Calculated density and refractive index of crystals that contain oxygen

The table below lists the density and refractive index of 16 crystals that contain oxygen. All values were calculated with r2SCAN+D3(BJ)-ATM in the unnamed code.

| crystal | density (g/cm³) | long-wavelength refractive index |
|---|---|---|
| MgCO3 (R-3c) | 3.0 | 1.633 |
| Sr2NbGaO6 (Fm-3m) | 5.9 | 2.091 |
| YAl3O6 (R3) | 4.6 | 1.866 |
| SnO2 (Pbcn) | 7.1 | 2.046 |
| HgO (P3_221) | 10.9 | 2.346 |
| ZnAlNO (Pmc2_1) | 4.6 | 2.040 |
| TaAgO3 (R-3c) | 9.3 | 2.437 |
| HfZn2SiO6 (R3) | 7.3 | 2.035 |
| LiO (P6_3/mmc) | 2.4 | 1.700 |
| MgZn3O4 (P3m1) | 5.0 | 1.957 |
| HfZn2SnO6 (R3) | 7.6 | 2.073 |
| HfZnO3 (R-3) | 8.5 | 2.081 |
| ZnSiO3 (R3c) | 5.6 | 1.928 |
| BaO2 (I4/mmm) | 5.7 | 1.835 |
| KLiNb2O6 (R3m) | 4.3 | 2.162 |
| AlGaCu2O4 (R-3m) | 5.8 | 2.317 |

Looking at the density column, HgO comes out on top with 10.9 g/cm³ and LiO at the bottom with 2.4 g/cm³. The refractive index mostly follows the density, so that a higher density tends to come with a higher refractive index. This does not hold for HfZn2SiO6 and KLiNb2O6. Although HfZn2SiO6 has the higher density of the two (7.3 g/cm³ against 4.3 g/cm³), its refractive index is lower, at 2.035 against 2.162. Among the crystals, 3 contain hafnium. Their mean density is 7.8 g/cm³, compared with 5.7 g/cm³ for the remaining ones. Compare BaO2 and AlGaCu2O4: the density is nearly equal (5.7 g/cm³ and 5.8 g/cm³), yet the refractive index differs clearly (1.835 and 2.317). Calculations of this kind do not show whether all of these crystals can be made, and some of them exist only on paper.